Listed are 14 point defects in crystals that contain molybdenum together with their density of states near the Fermi level, distance to the site's neighbours and change in volume per atom. The numbers come from calculations with PBEsol, run in GPAW 26.7.0.

\begin{tabular}{lrrrrr}
\hline
crystal & crystal structure & defect & DOS within 0.4 eV of the Fermi level (states/eV per atom) & mean distance to neighbours (Å) & change in volume (\%) \\
\hline
Mo4SiGe7 & Pm & 14.3\% Al & 0.28 & 2.608 & 0.103 \\
MoGe2 & I4/mmm & Ti-doped, +1\% biaxial strain in the (001) plane, cell of 27 atoms & 0.31 & 2.725 & 0.400 \\
MoC & NiAs type & Sb-doped, cell of 36 atoms & 0.34 & 2.286 & 1.432 \\
WMoSb2P2 & Cm & 25\% Te & 0.38 & 2.706 & 0.580 \\
MoP & WC type & K-doped, cell of 36 atoms & 0.41 & 2.601 & 2.664 \\
W3Mo5N8 & P-6m2 & 12.5\% P & 0.42 & 2.442 & 4.884 \\
Mo3Si & Pm-3n & 16.7\% W & 0.45 & 2.827 & 0.418 \\
Ti3Ga4Mo3 & Amm2 & 12.5\% Si & 0.47 & 2.560 & -0.778 \\
MoH & P4\_2/mmc & 6.25\% F & 0.56 & 2.145 & 2.899 \\
Al5Mo3 & Pmmm & 16.7\% Nb & 0.63 & 2.814 & 1.244 \\
Cr3MoB4 & Amm2 & 11.1\% W & 0.63 & 2.279 & 2.165 \\
NbWMo & P3m1 & 16.7\% Ag & 0.66 & 2.804 & 0.518 \\
ZrMo2 & cubic Laves & Mn-doped, cell of 24 atoms & 0.67 & 2.596 & -1.263 \\
CrAlMo & I4mm & 20\% Si & 0.76 & 2.782 & -1.728 \\
\hline
\end{tabular}

If you sort the entries by density of states near the Fermi level, the change in volume per atom does not follow any clear pattern. The highest density of states near the Fermi level in the table belongs to CrAlMo with 20% Si, at 0.76 states/eV per atom. At the other end, Mo4SiGe7 with 14.3% Al has the lowest density of states near the Fermi level, at 0.28 states/eV per atom.